The values in this table were calculated, not taken from elsewhere: elastic constant C11, shear modulus, bulk modulus and Fermi velocity for 11 crystals of three elements, from RPBE runs in SIESTA.

```
crystal,C11 (GPa),shear modulus (GPa),bulk modulus (GPa),mean Fermi velocity (×10⁵ m/s)
NbGe2Sn (P-4m2),59.18,6.25,51.15,3.33
NaLiHg (P-6m2),41.33,8.42,17.74,7.38
NaAuHg (P-6m2),96.47,13.25,36.48,9.44
CaLiZn2 (F-43m),64.66,13.99,52.46,4.75
CdGeN2 (P3m1),132.17,37.05,97.11,1.77
TiAlRu2 (Heusler),315.82,91.89,196.00,3.23
NiPtRu2 (P4/mmm),392.01,120.99,255.02,2.83
HfMoN2 (P-3m1),442.76,178.07,268.13,3.72
HfNbC2 (P4/mmm),506.61,191.77,261.86,6.98
TaNbC2 (P4/mmm),551.58,195.27,306.75,8.46
TiMoN2 (P-3m1),499.37,203.27,293.33,3.54
```

In terms of Fermi velocity, NaAuHg was at the top with 9.44 ×10⁵ m/s and CdGeN2 at the bottom with 1.77 ×10⁵ m/s. Across these crystals, knowing the Fermi velocity told little about the bulk modulus. I split the table into the 3 crystals that contain nitrogen and the remainder. The mean Fermi velocity was 3.01 ×10⁵ m/s for the first group and 5.80 ×10⁵ m/s for the second.